### Table of shear modulus and elastic constant C44 for crystals that contain silicon

Here we list 9 crystals that contain silicon together with their shear modulus and elastic constant C44. The values are results of HSE06 calculations that we run in the unnamed code.

```
crystal          structure  shear modulus (GPa)  C44 (GPa)
CaSiO3    cubic perovskite                169.8      226.2
NbMoSi               P-62m                130.2      150.8
ZrCo2Si2            I4/mmm                136.2      139.9
Ti2TaSi2            P4/mbm                119.7      135.7
NiSi2             fluorite                 53.0       83.9
LuSiO                 R-3m                 73.1       77.9
VMoSi2C4              P3m1                 72.9       44.0
SiO2                 I-42d                 32.5       24.0
AuSi             NiAs type                 19.6       10.8
```

At the top of the range for elastic constant C44 stands CaSiO3 with 226.2 GPa. At the bottom stands AuSi with 10.8 GPa. The table shows a tendency for shear modulus and elastic constant C44 to rise together. The tendency does not hold for ZrCo2Si2 and NbMoSi. With 136.2 GPa against 130.2 GPa, ZrCo2Si2 has the higher shear modulus, yet its elastic constant C44 (139.9 GPa) is lower than that of NbMoSi (150.8 GPa).